**Computed mean nearest-neighbour distance, minimum optical phonon frequency and minimum direct gap for a set of crystals that contain aluminium**

For 13 crystals that contain aluminium, the table reports the mean nearest-neighbour distance, minimum optical phonon frequency and minimum direct gap. All entries come from PBEsol calculations that we run in the unnamed plane-wave code.

```
crystal,structure,mean nearest-neighbour distance (Å),min. optical phonon at Γ (cm⁻¹),minimum direct gap (eV)
AlBO3,R-3c,1.491,311.98,5.920
Ba2Al3InO8,P3,1.924,-79.10,3.017
AlGaCu2Te4,I-4,2.568,56.62,0.660
Sc3Al5N8,Pm,1.924,135.90,3.417
AlGaInAs3,Imm2,2.489,56.25,0.451
NaLiAl2O4,C2/m,1.988,178.41,5.592
Sc3Al2GaN6,C2/m,2.123,82.92,0.691
AlSe,Pnnm,2.435,51.83,1.611
AlGa2AsP2,P3m1,2.372,63.42,1.313
Lu2ScAlO6,P-6m2,1.997,72.51,2.876
ScAlN2,Pmmn,2.074,178.44,0.825
LuZr2AlO7,Imma,2.061,-276.75,1.060
Al5GaP6,P3m1,2.366,56.39,2.113
```

Of all entries, AlGaCu2Te4 shows the largest mean nearest-neighbour distance, at 2.568 Å, while AlBO3 shows the smallest mean nearest-neighbour distance, at 1.491 Å. A larger minimum direct gap mostly goes with a smaller mean nearest-neighbour distance in this set. One exception is AlSe: its minimum direct gap is larger than that of Sc3Al2GaN6 (1.611 eV against 0.691 eV), yet its mean nearest-neighbour distance is larger (2.435 Å against 2.123 Å).

We list imaginary phonon frequencies as negative numbers. Any negative entry therefore indicates that the structure is unstable in the form given.